Density of states near the Fermi level and Fermi velocity of crystals of space group I-4m2

For 8 crystals of space group I-4m2 the table gives density of states near the Fermi level and Fermi velocity. The numbers were calculated with PBE, run in FLEUR. Structure relaxation was done first, with PBEsol, and the values here build on those structures. The mean atomic mass is not a calculated result. It follows directly from the formula.

```
crystal  DOS within 0.2 eV of the Fermi level (states/eV per atom)  mean Fermi velocity (×10⁵ m/s)  mean atomic mass (u)
Cu2AgPt                                                      0.346                            7.54                107.51
GeSn                                                         0.428                           12.52                 95.67
GaGe                                                         0.446                           11.56                 71.18
SiPb                                                         0.463                           12.11                117.64
InGe                                                         0.485                           10.54                 93.72
NbAl2Co                                                      0.764                            2.70                 51.45
TiCu2Ag                                                      0.824                            2.75                 70.71
NbAl2Ni                                                      0.850                            2.95                 51.39
```

GeSn has the highest Fermi velocity in the table, 12.52 ×10⁵ m/s, while NbAl2Co has the lowest, 2.70 ×10⁵ m/s. A higher mean atomic mass usually comes with a higher Fermi velocity here, with some exceptions. Cu2AgPt breaks this: its mean atomic mass is higher than that of GaGe, 107.51 u against 71.18 u, yet its Fermi velocity is lower, 7.54 ×10⁵ m/s against 11.56 ×10⁵ m/s. The 3 crystals that contain germanium have a mean Fermi velocity of 11.54 ×10⁵ m/s. For the others it is 5.61 ×10⁵ m/s.